## Calculated Fermi velocity and density of states near the Fermi level of crystals of space group P3m1

Below are calculated values of the Fermi velocity and density of states near the Fermi level for 10 crystals of space group P3m1. The method is PBEsol, and the program is SIESTA. The structures used here come from an earlier relaxation with PBE.

| crystal | mean Fermi velocity (×10⁵ m/s) | DOS within 0.2 eV of the Fermi level (states/eV per atom) |
|---|---|---|
| TiNbN2 | 2.88 | 0.691 |
| FeCoNi | 2.46 | 1.214 |
| TaWN2 | 2.72 | 0.759 |
| MnFe2Co | 2.67 | 1.314 |
| CoNiCu | 2.96 | 1.115 |
| MnNiTeSe | 3.86 | 0.468 |
| FeNiPt | 3.96 | 0.888 |
| InCuAuSb | 9.70 | 0.330 |
| SiGe2Pb | 4.34 | 0.211 |
| CoNiRu | 2.89 | 1.459 |

The density of states near the Fermi level of CoNiRu is 1.459 states/eV per atom, the highest in the table. The density of states near the Fermi level of SiGe2Pb is 0.211 states/eV per atom, the lowest. In most cases, a higher density of states near the Fermi level goes with a lower Fermi velocity. CoNiCu does not fit the pattern when set beside TiNbN2. Its density of states near the Fermi level is higher (1.115 states/eV per atom against 0.691 states/eV per atom). Its Fermi velocity is higher (2.96 ×10⁵ m/s against 2.88 ×10⁵ m/s). The density of states near the Fermi level averages 1.276 states/eV per atom over the 4 crystals that contain cobalt. Over the rest it averages 0.558 states/eV per atom.